**Films that contain tantalum compared by density of states near the Fermi level and work function**

Calculations with vdW-DF2 in SIESTA supplied the density of states near the Fermi level and work function shown for the 6 films that contain tantalum in this table. Before these calculations, each structure was relaxed with PBE.

```
crystal,crystal structure,film,DOS within 0.2 eV of the Fermi level (states/eV per atom),work function (eV)
Sr2LaTaAs4(100),C2/m,7.1 Å,0.5,1.33
TaNb2Si6(0001),–,"13 Å, Ta at the surface",0.7,4.21
TaAl2Ni(100),I-4m2,7.6 Å,0.8,3.92
Ta2VC3(001),Immm,18.6 Å,0.5,4.04
HfTaN2(11-20),P-6m2,9.1 Å,0.5,3.89
TaReSi4(110),C2/m,9.0 Å,0.4,4.89
```

No consistent pattern links the density of states near the Fermi level to the work function among these crystals. No crystal here exceeds TaAl2Ni(100) in density of states near the Fermi level, and none falls below TaReSi4(110), whose value of 0.4 states/eV per atom compares with 0.8 states/eV per atom for TaAl2Ni(100).